## Lattice parameter c and mean nearest-neighbour distance for crystals of space group P-3m1 that contain arsenic

The lattice parameter c and mean nearest-neighbour distance below were calculated for 6 crystals of space group P-3m1 that contain arsenic with CHGNet 0.3.0, using the chgnet package. The column of mean atomic mass follows directly from each formula.

| crystal | c (Å) | mean atomic mass (u) | mean nearest-neighbour distance (Å) |
|---|---|---|---|
| BaCd2As2 | 7.6492 | 102 | 2.9083 |
| SrZn2As2 | 7.3460 | 74 | 2.6872 |
| CaCd2As2 | 7.0336 | 83 | 2.8174 |
| CaZn2As2 | 6.9647 | 64 | 2.6367 |
| CaBe2As2 | 6.8550 | 42 | 2.4243 |
| MgBe2As2 | 6.5332 | 38 | 2.3635 |

The largest lattice parameter c belongs to BaCd2As2 (7.6492 Å), the smallest to MgBe2As2 (6.5332 Å). The lattice parameter c is mostly larger where the mean atomic mass is higher. Against this tendency, the mean atomic mass of CaCd2As2 exceeds that of SrZn2As2 (83 u against 74 u), while its lattice parameter c is smaller: 7.0336 Å against 7.3460 Å.